The table lists the density of states near the Fermi level and Fermi velocity of 10 crystals with the rock-salt structure, calculated with PBEsol in Elk 10.4.9. All calculations use structures previously relaxed with r2SCAN. The mean atomic mass comes from the chemical formula, not from the calculations.

| crystal | DOS within 0.2 eV of the Fermi level (states/eV per atom) | mean atomic mass (u) | mean Fermi velocity (×10⁵ m/s) |
|---|---|---|---|
| HgS | 0.48 | 116.33 | 5.7 |
| GeC | 0.42 | 42.32 | 7.0 |
| YTe | 0.60 | 108.25 | 7.6 |
| YO | 0.40 | 52.45 | 8.6 |
| YS | 0.46 | 60.48 | 8.7 |
| InTe | 0.49 | 121.21 | 9.6 |
| InSb | 0.64 | 118.29 | 10.0 |
| BP | 0.38 | 20.89 | 11.0 |
| SnSb | 0.48 | 120.23 | 12.9 |
| GeSn | 0.54 | 95.67 | 13.3 |

InSb has the highest density of states near the Fermi level, 0.64 states/eV per atom, while BP has the lowest, 0.38 states/eV per atom. In most pairs, the crystal with the higher mean atomic mass also has the higher density of states near the Fermi level.

The tendency fails for SnSb and YTe. Although SnSb has the higher mean atomic mass, 120.23 u against 108.25 u, its density of states near the Fermi level of 0.48 states/eV per atom is lower than the 0.60 states/eV per atom of YTe. The mean atomic mass barely differs between InSb (118.29 u) and SnSb (120.23 u), while the density of states near the Fermi level does: 0.64 states/eV per atom against 0.48 states/eV per atom.